**Density, elastic constant C11, band gap and lattice parameter a across a set of crystals of space group I-43m**

For 7 crystals of space group I-43m, we collect here the density, elastic constant C11, band gap and lattice parameter a as calculated with PBEsol using GPAW 26.7.0.

| crystal | density (g/cm³) | C11 (GPa) | band gap (eV) | a (Å) |
|---|---|---|---|---|
| Na3BiSe4 | 4.800 | 33.52 | 0.0 | 7.434 |
| K3SbTe4 | 4.231 | 24.65 | 0.2 | 8.379 |
| Na3AsSe4 | 3.938 | 38.25 | 0.4 | 7.292 |
| Na3AsS4 | 2.650 | 48.17 | 1.4 | 6.987 |
| Na3SbS4 | 2.955 | 45.93 | 1.9 | 7.103 |
| K3SbS4 | 2.724 | 40.25 | 2.1 | 7.651 |
| Na3PS4 | 2.287 | 50.74 | 2.1 | 6.920 |

Looking down the table, the crystals with a higher elastic constant C11 mostly show a lower density. Not every crystal follows this pattern. Compare Na3BiSe4 and K3SbTe4, whose elastic constant C11 values are 33.52 GPa and 24.65 GPa, respectively. Although the elastic constant C11 of Na3BiSe4 is higher, its density (4.800 g/cm³) is higher than that of K3SbTe4 (4.231 g/cm³). Of the crystals in the table, 4 contain sulfur. Their mean density is 2.654 g/cm³, against 4.323 g/cm³ for the others. Band gaps calculated with PBEsol are usually smaller than measured ones.